Each row is one of 8 point defects in crystals that contain cobalt. The change in volume per atom and distance to the site's neighbours come from calculations with EAM. The program was LAMMPS.

```
crystal	crystal structure	defect	change in volume (%)	mean distance to neighbours (Å)
CoNiCu	P3m1	11.1% Fe	0.25	2.51
Fe7Co	Im-3m	Au-doped, cell of 32 atoms	0.94	2.52
Co2Cu3	R-3m	25% Ni	-0.20	2.53
CoCu2	I4/mmm	5.56% Fe	0.04	2.54
Co2Pd	Immm	10% Ni	-0.13	2.61
Co2NiCu3	P-3m1	25% Pd	3.53	2.62
FeCo	CsCl type	Pb-doped, cell of 32 atoms	4.21	2.65
FeCo3Pd2	P3m1	16.7% Cu	0.15	2.66
```

There is no clear link between change in volume per atom and distance to the site's neighbours in this table. The change in volume per atom ranges from -0.20 % for Co2Cu3 with 25% Ni to 4.21 % for Pb-doped FeCo.